### Computed formation energy, band gap, volume per atom and effective hole mass in crystals of four elements

Here I collect 13 crystals of four elements together with their formation energy, band gap, volume per atom and effective hole mass. All values come from my own PBE calculations in VASP 6.6.1. As a rule, the band gaps I get from PBE are smaller than those measured.

| crystal | formation energy (eV/atom) | band gap (eV) | volume per atom (Å³) | hole mass (mₑ) |
|---|---|---|---|---|
| CsGaTeSe (Fmmm) | -0.8066 | 1.27 | 35.959 | 0.534 |
| Cd6Te4SeS (C222) | -0.4956 | 0.47 | 33.286 | 0.137 |
| Mg2ZnCdSe4 (Cm) | -0.9468 | 1.51 | 26.800 | 0.429 |
| Al5SbAs3P3 (Cm) | -0.3633 | 0.39 | 22.794 | 0.402 |
| AlGaInP3 (Cc) | -0.4188 | 1.56 | 22.537 | 0.238 |
| Al5GaAsP5 (Pmm2) | -0.5672 | 1.45 | 21.285 | 0.334 |
| BaBIF4 (F-43m) | -2.8336 | 4.90 | 19.875 | 4.375 |
| ZnSn2PbO4 (I4mm) | -1.2519 | 1.40 | 18.174 | 0.997 |
| La2HfN2O2 (P-6m2) | -2.1963 | 1.49 | 16.282 | 0.621 |
| CaCdSn2O6 (R3) | -1.8532 | 1.76 | 13.762 | 2.423 |
| BaSi3GeO9 (P-6c2) | -2.6354 | 3.95 | 13.344 | 2.268 |
| Ga3In3WO12 (R3) | -1.7288 | 1.89 | 11.810 | 4.397 |
| Lu4Al3GaO12 (R3) | -3.0744 | 3.83 | 11.312 | 1.671 |

The band gap ranges from 0.39 eV for Al5SbAs3P3 up to 4.90 eV for BaBIF4. On the whole, crystals with a larger band gap have a lower formation energy, though the rule is not strict. Not every pair fits. For AlGaInP3 and ZnSn2PbO4 the band gap is 1.56 eV and 1.40 eV, the formation energy -0.4188 eV/atom and -1.2519 eV/atom, so AlGaInP3 has the higher formation energy in spite of its larger band gap.